Here are calculated bulk modulus, Poisson's ratio, transverse speed of sound and volume per atom for 6 crystals that contain tungsten. The calculations were done with PW91 in SIESTA.

| crystal | bulk modulus (GPa) | Poisson's ratio | transverse speed of sound (km/s) | volume per atom (Å³) |
|---|---|---|---|---|
| TiWCN (R3m) | 296 | 0.2625 | 4.00 | 10.251 |
| WN (NiAs type) | 379 | 0.2482 | 3.79 | 10.292 |
| WN (WC type) | 377 | 0.3121 | 3.21 | 10.427 |
| Li2TiWO6 (R3) | 87 | 0.2765 | 2.96 | 10.890 |
| WN (wurtzite) | 303 | 0.3929 | 2.26 | 11.951 |
| MgW2 (cubic Laves) | 171 | 0.3273 | 2.38 | 18.364 |

Of all entries, WN (wurtzite) has the highest Poisson's ratio, at 0.3929, and WN (NiAs type) has the lowest, at 0.2482. I see a general tendency for a higher Poisson's ratio to go with a lower transverse speed of sound. One exception is TiWCN: its Poisson's ratio is higher than that of WN (NiAs type) (0.2625 against 0.2482), yet its transverse speed of sound is higher (4.00 km/s against 3.79 km/s).